For 11 crystals that contain sulfur, the Debye temperature, volume per atom and Young's modulus given below were obtained from PET-MAD-S 1.6 calculations performed with UPET 0.3.1.

```
crystal      structure  elastic Debye temperature (K)  volume per atom (Å³)  Young's modulus (GPa)
FeS2              Pnnm                            697                 13.47                    296
Mg3Al2S6          Pnnm                            406                 20.37                     68
ZnS2              Pa-3                            396                 17.47                    101
Zn4TeS3           Amm2                            305                 21.74                     79
Zn4TeSeS2         Amm2                            290                 22.51                     77
Zn4HgS5            R3m                            287                 20.76                     74
Lu4SeS3          Pm-3m                            286                 20.05                    128
Zn2AlAgSe3S         Cm                            258                 22.78                     62
CdSnPb2S4       P4/mmm                            239                 24.77                     74
Cu4TeSeS2         P3m1                            209                 19.62                     44
SnPb2S4           Ama2                            149                 26.97                     28
```

The Debye temperature ranges from 149 K for SnPb2S4 to 697 K for FeS2. In general, a higher Young's modulus is accompanied by a higher Debye temperature. One departure from the trend involves Lu4SeS3 and Mg3Al2S6: Lu4SeS3 has the higher Young's modulus of the two (128 GPa versus 68 GPa) but the lower Debye temperature (286 K versus 406 K).